### Calculated values of density and band gap for crystals that contain sulfur

For 19 crystals that contain sulfur, the density and band gap were calculated with LDA, using GPAW 26.7.0. The results are collected in the following table.

```
crystal        structure  density (g/cm³)  band gap (eV)
NaAg2PS4             I-4              3.9            1.4
BaCuSF            P4/nmm              5.9            1.4
Al2TeS            P4/mmm              4.3            0.0
SnPbTeS             Pmm2              7.0            0.0
Zn2TeS               R3m              5.4            0.3
Hg4Se3S               Cm              8.2            0.0
MgCdSeS              R3m              4.2            1.6
In2Ag2Se3S            C2              5.8            0.0
Ga2SeS                Cm              4.7            1.1
MgCdHgS3            P3m1              5.1            0.7
Ag2S        antifluorite              7.6            0.0
PtS2                Pa-3              8.9            0.0
Li2Bi2Se3S          Imm2              6.5            0.4
NaAg2PS4           I-42m              4.0            1.5
Al2CuAgS4            I-4              3.9            1.7
Na2In2SeS3            Cm              4.5            1.3
Hf2CS2            I4/mmm              7.5            0.0
CsLaS2              R-3m              4.6            2.2
CsYS2               R-3m              4.4            1.8
```

For the 3 crystals that contain sodium, the mean density was 4.1 g/cm³. For the rest of the table it was 5.9 g/cm³. As a tendency, the density decreased across the table as the band gap increased. This did not hold for BaCuSF and Al2TeS. The band gap of BaCuSF was larger (1.4 eV against 0.0 eV), while its density was higher (5.9 g/cm³ against 4.3 g/cm³). As a rule, LDA underestimates band gaps compared with measurement. LDA usually gives volumes slightly smaller than measured, and so densities slightly too high.